**Computed surface energy, electron affinity, mean nearest-neighbour distance and band gap in films with (11-20) faces**

For 7 films with (11-20) faces, the surface energy, electron affinity, mean nearest-neighbour distance and band gap were calculated with PBE, using VASP. The values are collected below.

<table>
<tr><th>crystal</th><th>crystal structure</th><th>film</th><th>surface energy (J/m²)</th><th>electron affinity (eV)</th><th>mean nearest-neighbour distance (Å)</th><th>band gap (eV)</th></tr>
<tr><td>Al5Sb2P3(11-20)</td><td>R3m</td><td>8.2 Å</td><td>0.6</td><td>4.229</td><td>2.42</td><td>0.89</td></tr>
<tr><td>BP(11-20)</td><td>wurtzite</td><td>8.0 Å</td><td>1.6</td><td>4.551</td><td>1.91</td><td>1.10</td></tr>
<tr><td>ScAlN2(11-20)</td><td>R3m</td><td>6.6 Å</td><td>1.4</td><td>2.345</td><td>1.91</td><td>1.94</td></tr>
<tr><td>CdPb3S4(11-20)</td><td>R-3m</td><td>8.3 Å</td><td>0.2</td><td>3.242</td><td>2.68</td><td>1.65</td></tr>
<tr><td>Al5As3P2(11-20)</td><td>R3m</td><td>6.0 Å</td><td>0.8</td><td>5.062</td><td>2.40</td><td>0.36</td></tr>
<tr><td>MgHg4S5(11-20)</td><td>R3m</td><td>6.3 Å</td><td>0.3</td><td>4.536</td><td>2.49</td><td>1.16</td></tr>
<tr><td>Al2Ga3Sb3As2(11-20)</td><td>R3m</td><td>8.5 Å</td><td>0.5</td><td>3.969</td><td>2.57</td><td>0.84</td></tr>
</table>

No crystal here has a band gap above that of ScAlN2(11-20), which is 1.94 eV, and none has one below that of Al5As3P2(11-20), which is 0.36 eV. Crystals with a larger band gap mostly have a smaller electron affinity, though not in every case. This does not hold for BP(11-20) against Al2Ga3Sb3As2(11-20). With 1.10 eV its band gap is larger than the 0.84 eV of Al2Ga3Sb3As2(11-20), but its electron affinity is larger: 4.551 eV compared with 3.969 eV. The mean band gap is 0.78 eV for the 3 crystals that contain phosphorus and 1.40 eV for those that do not.